For 7 crystals of space group P4/mmm, the formation energy and maximum atomic spin moment were calculated with PBE, using GPAW 26.7.0. The values are given in the table below.

| crystal | formation energy (eV/atom) | max. spin moment of an atom (μB) |
|---|---|---|
| Mg2CrFe | 0.4281 | 3.29 |
| Mn2InAu | 0.0890 | 3.57 |
| Fe3Ni2 | -0.0343 | 2.63 |
| Fe5Pt | -0.0447 | 2.82 |
| Fe8Co7Ni | -0.0503 | 2.83 |
| Mn6GaAuC2 | -0.0664 | 2.95 |
| NbFePb2O6 | -1.6742 | 3.47 |

Within this table, the maximum atomic spin moment gives no clear indication of the formation energy. In this set, the maximum atomic spin moment is largest for Mn2InAu and smallest for Fe3Ni2, with values of 3.57 μB and 2.63 μB.